### Density and mean nearest-neighbour distance of crystals of space group P-3m1 that contain rhodium

We now look at 9 crystals of space group P-3m1 that contain rhodium. Their density and mean nearest-neighbour distance, as given below, come from r2SCAN calculations carried out in GPAW 26.7.0. Unlike the other columns, the mean atomic mass needs no calculation of the crystal. The formula fixes it.

| crystal | density (g/cm³) | mean nearest-neighbour distance (Å) | mean atomic mass (u) |
|---|---|---|---|
| RhRu | 12.3 | 2.6483 | 101.99 |
| TiNb3Al2Rh6 | 9.1 | 2.5699 | 83.17 |
| NiRh2Ge3 | 9.7 | 2.5737 | 80.40 |
| Cu2Rh | 10.1 | 2.5515 | 76.67 |
| Al3NiRh2 | 7.4 | 2.5363 | 57.58 |
| Al3CuRh | 5.4 | 2.4799 | 49.48 |
| Li2InRhO4 | 4.8 | 1.8732 | 36.95 |
| Li2GaRhO4 | 4.6 | 1.8482 | 31.31 |
| Li2ScRhO4 | 3.8 | 1.8628 | 28.22 |

The mean nearest-neighbour distance ranges from 1.8482 Å for Li2GaRhO4 up to 2.6483 Å for RhRu. There is a general tendency for the mean atomic mass to be higher in crystals whose mean nearest-neighbour distance is larger. Compare NiRh2Ge3 with TiNb3Al2Rh6. Although the mean nearest-neighbour distance of NiRh2Ge3 (2.5737 Å) is larger than that of TiNb3Al2Rh6 (2.5699 Å), the mean atomic mass of NiRh2Ge3 (80.40 u) is lower than that of TiNb3Al2Rh6 (83.17 u).

It is worth remembering that not all crystals considered here are known to be makeable. Calculations of this kind cannot settle that, and some exist only on paper.